## Table of electron affinity, ionisation energy and minimum direct gap: sheets that contain platinum

For this table we calculated the electron affinity, ionisation energy and minimum direct gap of 11 sheets that contain platinum, using PBE as implemented in CP2K. The structures used here were relaxed beforehand with PBE+D3(BJ).

```
crystal                               form  electron affinity (eV)  ionisation energy (eV)  minimum direct gap (eV)
PtO2        turned 180°, O over a deeper O                    5.44                     6.9                     2.03
HfPt2S6                       single layer                    4.82                     6.2                     1.44
PtSnS4                            3 layers                    5.17                     6.1                     1.04
PtS2                 turned 180°, S over S                    4.58                     6.0                     1.51
Hf4PtSe2S8                    single layer                    5.05                     6.0                     0.95
PtSn2Se4S2                    single layer                    4.62                     5.7                     1.25
PtSnSe4                       single layer                    4.65                     5.5                     1.31
Pt2SnSe6                      single layer                    4.32                     5.4                     1.40
HfPt2Se6                      single layer                    4.48                     5.3                     1.04
PtSeS                             3 layers                    4.59                     4.8                     0.64
PtSe2        parallel, Se over a deeper Se                    4.45                     4.7                     0.83
```

- Crystals with a higher ionisation energy tend to have a larger minimum direct gap as well, though not in every case.
- One exception is PtSnS4. Its ionisation energy is higher than that of Pt2SnSe6 (6.1 eV against 5.4 eV), yet its minimum direct gap is smaller (1.04 eV against 1.40 eV).
- A further case is Hf4PtSe2S8 compared with PtSnSe4. Here Hf4PtSe2S8 has the higher ionisation energy, 6.0 eV against 5.5 eV, and still its minimum direct gap (0.95 eV) is smaller than that of PtSnSe4 (1.31 eV).